Point defects in crystals that contain molybdenum compared by distance to the site's neighbours, density of states near the Fermi level and change in volume per atom

Calculations with r2SCAN in the unnamed plane-wave code gave the distance to the site's neighbours, density of states near the Fermi level and change in volume per atom of the 15 point defects in crystals that contain molybdenum in this table.

```
crystal     crystal structure                                                               defect  mean distance to neighbours (Å)  DOS within 0.4 eV of the Fermi level (states/eV per atom)  change in volume (%)
Al2Mo                    Cmmm                                           Ga-doped, cell of 54 atoms                           2.7607                                                        0.6                 0.061
MoSiC2                 P6_3mc                                           Ga-doped, cell of 32 atoms                           2.0233                                                        0.4                 1.068
ReMoTe2S2                Imm2                                            W-doped, cell of 24 atoms                           2.3412                                                        0.4                -0.042
Re3MoTe4S4                R3m                                           Al-doped, cell of 48 atoms                           2.3923                                                        0.3                 1.406
WMo7N8                   Pmm2                                           Sn-doped, cell of 32 atoms                           2.3898                                                        0.4                 2.382
Al3Ru4Mo               I4/mmm                                           Cu-doped, cell of 32 atoms                           2.6355                                                        0.3                -0.088
GaMo2C               P6_3/mmc                                           Si-doped, cell of 32 atoms                           2.8589                                                        0.5                -0.416
MoP                   WC type                                           Mg-doped, cell of 36 atoms                           2.5355                                                        0.4                 1.113
NbMo3C2N2                P3m1  P-doped, +1.2% biaxial strain in the (0001) plane, cell of 32 atoms                           2.3542                                                        0.3                 1.412
Ti2MoSi6                 C222                                            V-doped, cell of 36 atoms                           2.6174                                                        0.3                -0.466
ReMoO6                   P4mm                                           Nb-doped, cell of 32 atoms                           1.9845                                                        0.2                 1.953
Ru3Mo                P6_3/mmc                                                                25% V                           2.6835                                                        1.0                -0.928
Ti2MoSi2               P4/mbm                                            W-doped, cell of 30 atoms                           2.5626                                                        0.4                -0.088
NiMoP2               P6_3/mmc                                            W-doped, cell of 32 atoms                           2.5420                                                        0.3                 0.041
TaMoN2                  P-3m1                                                              12.5% P                           2.3577                                                        0.4                 6.823
```

At 2.8589 Å, the distance to the site's neighbours of Si-doped GaMo2C is the largest. At 1.9845 Å, that of Nb-doped ReMoO6 is the smallest. Crystals with a larger change in volume per atom mostly have a smaller distance to the site's neighbours.

Compare Al-doped Re3MoTe4S4 and W-doped ReMoTe2S2: Al-doped Re3MoTe4S4 has the larger change in volume per atom (1.406 %, -0.042 %), but the larger distance to the site's neighbours (2.3923 Å, 2.3412 Å). For the 3 crystals that contain rhenium, the mean distance to the site's neighbours is 2.2393 Å. For the rest it is 2.5268 Å.